Calculated mean nearest-neighbour distance, minimum optical phonon frequency, elastic constant C12 and elastic constant C11 of crystals that contain iron

For 15 crystals that contain iron, the mean nearest-neighbour distance, minimum optical phonon frequency, elastic constant C12 and elastic constant C11 given below were calculated at the MACE-MPA-0 level using MACE.

| crystal | mean nearest-neighbour distance (Å) | min. optical phonon at Γ (cm⁻¹) | C12 (GPa) | C11 (GPa) |
|---|---|---|---|---|
| FeNiC2O6 (R-3) | 1.464 | 165.9 | 98 | 230.8 |
| FePt (P4/mmm) | 2.697 | 146.1 | 107 | 391.4 |
| LiFeO2 (R3m) | 2.090 | 144.4 | 110 | 233.1 |
| Fe2NiRu (P4/mmm) | 2.499 | 135.7 | 202 | 199.8 |
| FePd2Rh (Heusler) | 2.686 | 119.5 | 203 | 124.0 |
| FeRuSi4 (R-3m) | 2.354 | 99.1 | 144 | 170.2 |
| MnFeTe2 (P-3m1) | 2.722 | 97.1 | 23 | 84.3 |
| FePd2Ir (Heusler) | 2.691 | 94.7 | 221 | 120.0 |
| FeIr7 (Fm-3m) | 2.721 | 88.6 | 259 | 603.1 |
| Fe2Co3Pt3 (P4mm) | 2.559 | 88.3 | 170 | 306.9 |
| FeCo3Pt4 (P-4m2) | 2.611 | 87.6 | 208 | 317.4 |
| Ti2MnAl2FePt2 (P-4m2) | 2.613 | 78.1 | 79 | 282.8 |
| Fe6Ge2C (P-62m) | 2.252 | 66.9 | 133 | 243.5 |
| Fe2NiMo2Si4 (P3m1) | 2.338 | 62.5 | 136 | 211.8 |
| Fe4Ni7Pt5 (P-4m2) | 2.602 | 61.5 | 172 | 297.0 |

No clear relation between minimum optical phonon frequency and elastic constant C11 is evident in this table. FeIr7 and FeCo3Pt4 have nearly the same minimum optical phonon frequency (88.6 cm⁻¹ and 87.6 cm⁻¹) but clearly different values of elastic constant C11 (603.1 GPa and 317.4 GPa).